### Computed static permittivity, volume per atom and effective electron mass in crystals that contain nitrogen

For 8 crystals that contain nitrogen I calculated the static permittivity, volume per atom and effective electron mass with PBE, using VASP 6.6.1. The results are in the table.

```
crystal	structure	static relative permittivity	volume per atom (Å³)	electron mass (mₑ)
LiCNO	R3m	11	11.3	0.70
Sc2Al3GaN6	C2/m	36	9.8	0.45
Al3PN2	Cmc2_1	12	13.2	0.39
Sc3AlN4	P-43m	12	13.6	0.46
ScAlGa2N4	P3m1	11	12.2	0.23
MgSiN2	R3m	10	11.1	0.26
Ge3N4	Fd-3m	16	10.3	0.18
GaAlN2	Pmc2_1	10	11.2	0.24
```

In this table the static permittivity and the volume per atom showed no clear relation. I split the table into the 3 crystals that contain scandium and the remainder. The mean static permittivity was 20 for the first group and 12 for the second. Whether all of these crystals can be made was not something the calculations could show, and a few exist only on paper.